The data cover 7 crystals of space group P-3m1. Their formation energy, volume per atom and density were computed in SevenNet 0.13.0 at the SevenNet-l3i5 level. The mean atomic mass is not a result of the calculations. It follows from the formula.

| crystal | formation energy (eV/atom) | mean atomic mass (u) | volume per atom (Å³) | density (g/cm³) |
|---|---|---|---|---|
| CaZn2Sb2 | -0.452 | 83 | 26.23 | 5.247 |
| MnCrSb2 | -0.003 | 88 | 20.26 | 7.179 |
| Al3Ni2Rh | -0.814 | 50 | 12.66 | 6.587 |
| Al3Co2Rh | -0.780 | 50 | 12.33 | 6.773 |
| TaMo2C2N | -0.193 | 68 | 10.79 | 10.538 |
| YAl2N3 | -1.163 | 31 | 10.38 | 4.932 |
| MgZn2O3 | -1.767 | 34 | 10.00 | 5.618 |

CaZn2Sb2 has the largest volume per atom, with 26.23 Å³. MgZn2O3 has the smallest, with 10.00 Å³. A higher mean atomic mass tends to go with a larger volume per atom. The rule does not hold for every pair. TaMo2C2N and Al3Ni2Rh form an exception. The mean atomic mass of TaMo2C2N is 68 u, against 50 u for Al3Ni2Rh. The volume per atom of TaMo2C2N is 10.79 Å³, which is smaller than the 12.66 Å³ of Al3Ni2Rh.